**Computed values of degree of spin polarisation near the Fermi level, net spin moment per atom and Fermi velocity for crystals of space group Pmmm**

I used CP2K 2026.2 with PBE to calculate the degree of spin polarisation near the Fermi level, net spin moment per atom and Fermi velocity of 10 crystals of space group Pmmm. The table collects the results. No calculation was needed for the mean atomic mass, since the formula fixes it.

```
crystal   degree of spin polarisation (%)  mean atomic mass (u)  net moment per atom (μB)  mean Fermi velocity (×10⁵ m/s)
MnZnPd2                              14.8                 83.29                      1.10                            6.54
MnCuPd2                              18.0                 82.83                      1.12                            5.22
SrMnSO                               36.6                 47.65                      1.02                            4.62
Fe2NiPt                              49.8                 91.37                      1.68                            4.27
Fe2PdPt                              49.8                103.30                      1.69                            4.33
FeNiPdPt                             55.5                104.01                      1.21                            3.48
Fe2CoCu                              61.9                 58.54                      1.74                            3.12
CaNiSO                               62.5                 36.71                      0.25                            3.66
SrFeSO                               69.1                 47.88                      0.82                            3.32
SrCoSO                               77.9                 48.65                      0.54                            3.21
```

As a rule, the degree of spin polarisation near the Fermi level falls as the Fermi velocity rises in this table, though not in every case. One deviation concerns SrFeSO and Fe2CoCu: with 3.32 ×10⁵ m/s against 3.12 ×10⁵ m/s, SrFeSO has the higher Fermi velocity, yet its degree of spin polarisation near the Fermi level, 69.1 %, is higher than the 61.9 % of Fe2CoCu.